Calculated mean nearest-neighbour distance and work function for films that contain germanium

The table lists mean nearest-neighbour distance and work function for 10 films that contain germanium. All values were calculated with r2SCAN in VASP.

```
crystal           crystal structure    film  mean nearest-neighbour distance (Å)  work function (eV)
TiSiGe(010)                    Fdd2   8.6 Å                               2.5286               3.710
PdIrGe(100)                  P4/nmm   7.7 Å                               2.4470               4.925
GeC(001)                  rock salt  15.2 Å                               2.1524               4.606
Ti2SiGe(100)                   C2/m   8.7 Å                               2.6252               3.721
RuGe(110)                 CsCl type  17.0 Å                               2.5596               4.827
PtGe2(001)                     Pnnm   4.4 Å                               2.4688               4.818
CoNiSi3Ge(11-20)                R3m   7.6 Å                               2.3187               4.998
Hf2Ge(101)                   I4/mcm   4.1 Å                               2.7685               3.718
LaScGe(100)                  I4/mmm   4.3 Å                               2.8369               2.905
Mo2Si3Ge(010)                  Amm2   9.1 Å                               2.5444               4.155
```

In this table, a larger mean nearest-neighbour distance tends to go with a smaller work function. The tendency has exceptions. Compare PdIrGe(100) with GeC(001). The mean nearest-neighbour distance is 2.4470 Å for PdIrGe(100) and 2.1524 Å for GeC(001), so it is larger for PdIrGe(100). The work function is 4.925 eV for PdIrGe(100) and 4.606 eV for GeC(001), which is larger for PdIrGe(100).